## Calculated density of states near the Fermi level, density and mean nearest-neighbour distance of crystals of space group P6_3/mmc

For 7 crystals of space group P6_3/mmc, we calculated the density of states near the Fermi level, density and mean nearest-neighbour distance with LDA, using CP2K 2026.2, and the results are collected in the table below. The mean atomic mass listed here is fixed by the formula and is therefore not an outcome of the calculations.

| crystal | mean atomic mass (u) | DOS within 0.2 eV of the Fermi level (states/eV per atom) | density (g/cm³) | mean nearest-neighbour distance (Å) |
|---|---|---|---|---|
| ZrBi | 150 | 0.4 | 9.826 | 2.912 |
| Cu | 64 | 0.3 | 9.501 | 2.498 |
| MoC | 54 | 0.3 | 8.864 | 2.172 |
| Ni2Si | 48 | 0.5 | 7.817 | 2.285 |
| CoGe | 66 | 0.9 | 7.105 | 2.270 |
| LaBr2 | 100 | 1.3 | 5.283 | 3.000 |
| TiN | 31 | 0.5 | 4.810 | 1.993 |

Of all the entries, ZrBi reaches the highest density, 9.826 g/cm³, whereas TiN shows the lowest, 4.810 g/cm³. There is a broad tendency for the density of states near the Fermi level to be lower in crystals whose density is higher. Compare ZrBi with MoC. The density is higher for ZrBi (9.826 g/cm³ against 8.864 g/cm³), but the density of states near the Fermi level of ZrBi is higher (0.4 states/eV per atom against 0.3 states/eV per atom).